The table lists the band gap and in-plane Young's modulus of 16 sheets that contain hafnium. All values were calculated with PBEsol in the unnamed plane-wave code.

| crystal | band gap (eV) | in-plane Young's modulus (N/m) |
|---|---|---|
| HfTiTe2SeS | 0.000 | 48 |
| Hf2SeS3 | 0.734 | 77 |
| Hf4BrN4Cl3 | 2.052 | 149 |
| HfPtTe2SeS | 0.000 | 39 |
| ZrHf2SeS5 | 0.928 | 76 |
| ZrHfTe2SeS | 0.000 | 54 |
| ZrHf2S6 | 1.066 | 78 |
| ZrHf2Se6 | 0.382 | 68 |
| ZrHfP2Cl2 | 1.949 | 59 |
| HfTiTe4 | 0.000 | 44 |
| HfTeSe | 0.000 | 49 |
| Hf3SeS5 | 0.861 | 78 |
| ZrHf2Se3S3 | 0.687 | 72 |
| HfTiSe4 | 0.000 | 68 |
| HfTiS4 | 0.305 | 80 |
| HfWTe3S | 0.000 | 60 |

Where the band gap is larger, the in-plane Young's modulus is mostly higher too. ZrHfP2Cl2 and HfTiS4 do not fit the tendency. The band gap is 1.949 eV for ZrHfP2Cl2 and 0.305 eV for HfTiS4. The in-plane Young's modulus is 59 N/m for ZrHfP2Cl2 and 80 N/m for HfTiS4, so the in-plane Young's modulus of ZrHfP2Cl2 is lower.